**Calculated mean nearest-neighbour distance, surface energy and band gap for films that contain gallium**

The following table holds calculated values of the mean nearest-neighbour distance, surface energy and band gap for 13 films that contain gallium. The calculations were done with PBEsol in VASP.

```
crystal,crystal structure,film,mean nearest-neighbour distance (Å),surface energy (J/m²),band gap (eV)
Al2GaN3(010),Imm2,18.7 Å,1.879,2.45,2.4
Sc3Ga2N5(100),C2/m,4.5 Å,1.961,2.97,0.0
YAl2GaN4(010),C2/m,4.6 Å,2.007,2.47,0.0
Al4GaP5(100),Imm2,3.9 Å,2.290,0.79,2.1
Ga3AsP2(100),I-4m2,3.9 Å,2.304,0.64,1.7
Al3GaP4(010),Cm,5.8 Å,2.330,0.93,1.2
AlGa3As2P2(11-20),R3m,3.9 Å,2.332,0.64,1.7
Ga2AsP(001),C2/m,20.0 Å,2.374,0.96,0.0
Al2GaNi2(11-20),P3m1,8.0 Å,2.390,1.76,0.0
GaTlAsP(11-20),R3m,6.2 Å,2.421,0.58,0.4
Ga3In2SbAs4(100),I-4m2,4.2 Å,2.479,0.47,0.6
Al2GaSb3(11-20),P3m1,4.3 Å,2.617,0.52,1.3
Al4GaSb5(100),Imm2,6.5 Å,2.662,0.65,0.0
```

A tendency can be seen for the mean nearest-neighbour distance to be smaller where the surface energy is higher. Against this tendency, Al2GaNi2(11-20) has a higher surface energy than Ga3AsP2(100) (1.76 J/m² against 0.64 J/m²) and still a larger mean nearest-neighbour distance (2.390 Å against 2.304 Å). Averaged over the 3 crystals that contain nitrogen, the surface energy comes to 2.63 J/m². The other crystals give a mean of 0.79 J/m².